### Degree of spin polarisation near the Fermi level and density of states near the Fermi level across crystals that contain silver

Below are calculated degree of spin polarisation near the Fermi level and density of states near the Fermi level for 8 crystals that contain silver. Method: LDA, program: SIESTA 5.4.2.

| crystal | structure | degree of spin polarisation (%) | DOS within 0.2 eV of the Fermi level (states/eV per atom) |
|---|---|---|---|
| NiCu2Ag | P-3m1 | 8.39 | 0.510 |
| TaCoAgRu | Pmmm | 52.58 | 0.752 |
| Co5CuAg2 | P3m1 | 58.23 | 0.893 |
| AlCo2Ag3 | P2/m | 60.51 | 1.034 |
| Co2CuAg | P-6m2 | 68.93 | 1.121 |
| InCoAgPd3 | P3m1 | 71.93 | 1.227 |
| FeAg | CsCl type | 76.11 | 1.294 |
| CoAg | WC type | 76.88 | 1.345 |

- Ranking the crystals by degree of spin polarisation near the Fermi level gives the very same list as ranking them by density of states near the Fermi level.
- Averaged over the 3 crystals that contain copper, the degree of spin polarisation near the Fermi level is 45.18 %. For the rest it is 67.60 %.
- CoAg has the highest degree of spin polarisation near the Fermi level in the table at 76.88 %, and NiCu2Ag the lowest at 8.39 %.